GPAW 26.7.0 calculations with r2SCAN gave the Fermi velocity and density of states near the Fermi level of the 10 crystals of space group Pmmm tabulated below. The structures used here are those relaxed with PBEsol. The mean atomic mass is taken from the formula, not from any calculation.

<table>
<tr><th>crystal</th><th>mean atomic mass (u)</th><th>mean Fermi velocity (×10⁵ m/s)</th><th>DOS within 0.2 eV of the Fermi level (states/eV per atom)</th></tr>
<tr><td>ScVAl2</td><td>37.5</td><td>3.0</td><td>0.71</td></tr>
<tr><td>Ti2HgSn</td><td>103.8</td><td>3.4</td><td>0.69</td></tr>
<tr><td>V2GePb</td><td>95.4</td><td>3.6</td><td>0.84</td></tr>
<tr><td>Ti2AlGa</td><td>48.1</td><td>3.7</td><td>0.71</td></tr>
<tr><td>ScZrGa2</td><td>68.9</td><td>3.7</td><td>0.74</td></tr>
<tr><td>TiAl2W</td><td>71.4</td><td>4.5</td><td>0.46</td></tr>
<tr><td>TiTaAl2</td><td>70.7</td><td>4.6</td><td>0.54</td></tr>
<tr><td>ZrNbSi2</td><td>60.1</td><td>5.6</td><td>0.52</td></tr>
<tr><td>TaNbW2</td><td>160.4</td><td>6.5</td><td>0.69</td></tr>
<tr><td>TaW2Mo</td><td>161.1</td><td>7.8</td><td>0.38</td></tr>
</table>

The density of states near the Fermi level mostly falls as the Fermi velocity rises, being lower in crystals whose Fermi velocity is higher. The tendency fails for TaNbW2 compared with TiAl2W: Fermi velocity 6.5 ×10⁵ m/s against 4.5 ×10⁵ m/s, yet density of states near the Fermi level 0.69 states/eV per atom against 0.46 states/eV per atom, so its density of states near the Fermi level is higher despite its higher Fermi velocity. The density of states near the Fermi level ranges from 0.38 states/eV per atom for TaW2Mo to 0.84 states/eV per atom for V2GePb.